**Calculated density of states near the Fermi level and volume per atom of crystals of space group R3m**

Using VASP 6.6.1 with AM05, the density of states near the Fermi level and volume per atom were calculated for 20 crystals of space group R3m, and the table below gives the values. The mean atomic mass in the table is not a result of the calculations but follows from the formula.

```
crystal      DOS within 0.2 eV of the Fermi level (states/eV per atom)  mean atomic mass (u)  volume per atom (Å³)
Hf3VWC5                                                           0.33                    83                 10.98
TaVMoC2                                                           0.63                    70                 11.20
TiMoCN                                                            0.38                    42                  9.76
InBSb2                                                            0.22                    92                 25.71
Ga3In2Sb5                                                         0.04                   105                 31.23
Ge2PbC                                                            0.12                    91                 21.03
B2SbN                                                             0.21                    39                 11.81
Ti3VWC5                                                           0.32                    44                  9.68
HfMoCN                                                            0.36                    75                 10.80
TaNbMoC2                                                          0.51                    79                 12.17
Hf2Sn2Pb3C3                                                       0.52                   125                 21.11
Ge2SnC                                                            0.08                    69                 19.47
TaVCN                                                             0.43                    64                  9.80
Ge2Sn2Pb3C3                                                       0.25                   104                 21.95
TiWCN                                                             0.34                    64                  9.84
ZrTaCN                                                            0.29                    75                 11.40
TiNbCN                                                            0.34                    42                 10.28
InBAs2                                                            0.12                    69                 20.48
TaVSiC                                                            0.88                    68                 12.56
NbSiC2                                                            0.47                    36                 12.20
```

- On the whole, a higher mean atomic mass goes with a larger volume per atom in this table.
- For Hf3VWC5 and TaVSiC the tendency does not hold. With 83 u, the mean atomic mass of Hf3VWC5 is higher than the 68 u of TaVSiC, yet its volume per atom, 10.98 Å³, is smaller than 12.56 Å³.
- Among these crystals, the largest volume per atom belongs to Ga3In2Sb5 (31.23 Å³) and the smallest volume per atom to Ti3VWC5 (9.68 Å³).

Calculations of this kind do not show whether all of these crystals can be made, and some of them exist only on paper.